I have now computed formation energy, mean nearest-neighbour distance and density for 16 crystals that contain hafnium with PBE, running VASP, and the results are collected in the following table. Unlike the other columns, the mean atomic mass needs no calculation beyond the formula.

\begin{tabular}{lrrrr}
\hline
crystal & formation energy (eV/atom) & mean atomic mass (u) & mean nearest-neighbour distance (Å) & density (g/cm³) \\
\hline
ZrHf (Cmmm) & 0.103 & 134.9 & 3.098 & 9.908 \\
ZrHfMo2N4 (P-6m2) & -0.914 & 64.7 & 2.210 & 9.654 \\
HfWN2 (P3m1) & -0.749 & 97.6 & 2.013 & 12.177 \\
Hf2TiMoSi8 (P2) & -0.487 & 60.5 & 2.559 & 6.700 \\
Hf8Al3Ga (P422) & -0.301 & 131.5 & 2.802 & 10.791 \\
ZrHf3 (Imm2) & 0.001 & 156.7 & 3.139 & 11.470 \\
HfNbO4 (Pmmn) & -2.916 & 55.9 & 2.047 & 8.429 \\
HfSiGe2O8 (C2) & -2.315 & 40.0 & 1.720 & 3.690 \\
ZrHfS3O (Immm) & -1.800 & 63.6 & 2.341 & 5.152 \\
Hf4AlN3 (P6\_3/mmc) & -1.437 & 97.9 & 2.334 & 11.846 \\
Rb2HfI2Cl4 (I4/mmm) & -1.790 & 82.8 & 2.860 & 3.710 \\
ZrHfNbN3 (Imm2) & -1.525 & 67.4 & 2.232 & 9.703 \\
Hf2PtWSi4 (Pm) & -0.456 & 106.0 & 2.518 & 10.760 \\
Hf2TiN3 (I4/mmm) & -1.744 & 74.5 & 2.186 & 11.125 \\
Zr4HfO10 (I4/m) & -3.406 & 46.9 & 2.206 & 7.007 \\
Hf3NbO8 (P2/m) & -3.260 & 63.0 & 2.071 & 8.338 \\
\hline
\end{tabular}

Broadly, a crystal with a higher density also has a higher mean atomic mass in these results. The trend fails for HfNbO4 and Rb2HfI2Cl4. HfNbO4 leads in density, 8.429 g/cm³ to 3.710 g/cm³, and yet its mean atomic mass of 55.9 u is lower than the 82.8 u of Rb2HfI2Cl4. Density is the mean atomic mass divided by the volume per atom. The atoms of Rb2HfI2Cl4 are heavier than those of HfNbO4, but its volume per atom is 37.05 Å³ against 11.01 Å³, and this is why Rb2HfI2Cl4 ends up the less dense of the two. Among these results, HfSiGe2O8 has the lowest density (3.690 g/cm³) and HfWN2 the highest density (12.177 g/cm³). The mean density differs between the two groups, at 6.523 g/cm³ for the 5 crystals that contain oxygen and 9.804 g/cm³ for all others.